The table lists the change in volume per atom, density of states near the Fermi level and distance to the site's neighbours of 8 point defects in crystals that contain silver. All values were calculated with PBE in Quantum ESPRESSO.

```
crystal,crystal structure,defect,change in volume (%),DOS within 0.4 eV of the Fermi level (states/eV per atom),mean distance to neighbours (Å)
Ag2F,CdI2 type,25% Na,4.09,0.123,2.165
Al6CoAg3,P3m1,"Pb-doped, cell of 30 atoms",3.23,0.300,2.609
Al2Ni3Ag3,Pmm2,25% Cd,2.76,0.620,2.755
Ni3Cu2AgSn2,Cmmm,25% Zn,1.17,0.446,2.779
Al2CuAg,R3m,25% Au,2.40,0.318,2.822
CuAg11Sn4,Pmm2,25% Ge,-1.94,0.255,2.948
Ag,P6_3/mmc,"Cd-doped, cell of 36 atoms",0.35,0.270,2.952
CaAg,Cmcm,"Ga-doped, cell of 24 atoms",-0.30,0.594,3.112
```

No crystal in the table has a distance to the site's neighbours above that of Ga-doped CaAg, which is 3.112 Å. None has a distance to the site's neighbours below that of Ag2F with 25% Na, which is 2.165 Å. Where the distance to the site's neighbours is larger, the change in volume per atom is usually smaller. Al2CuAg with 25% Au and Ni3Cu2AgSn2 with 25% Zn go against this tendency. The distance to the site's neighbours of Al2CuAg with 25% Au is larger, at 2.822 Å against 2.779 Å. Yet its change in volume per atom is larger, at 2.40 % against 1.17 %.